**Crystals of three elements and their effective hole mass and bulk modulus**

This table holds calculated values for 9 crystals of three elements. It gives their effective hole mass and bulk modulus. r2SCAN+rVV10 in VASP 6.6.1 was used.

```
crystal  structure  hole mass (mₑ)  bulk modulus (GPa)
HfSeS         P3m1             0.3               37.22
Sc5GaN6      P-62m             0.4              176.49
WMoO4        P-6m2             0.5              117.45
LuHS        P4/nmm             0.7              101.42
W3MoSe8      P-6m2             0.9               51.19
TiSiC2       P-4m2             1.2              195.03
NiH2O2       P-3m1             1.3               77.87
CaH2O2       P-3m1             1.3               45.27
HfTiS4       P-3m1             2.6               40.28
```

The bulk modulus and the effective hole mass show no clear relation in this table. The effective hole mass is largest for HfTiS4 (2.6 mₑ) and smallest for HfSeS (0.3 mₑ).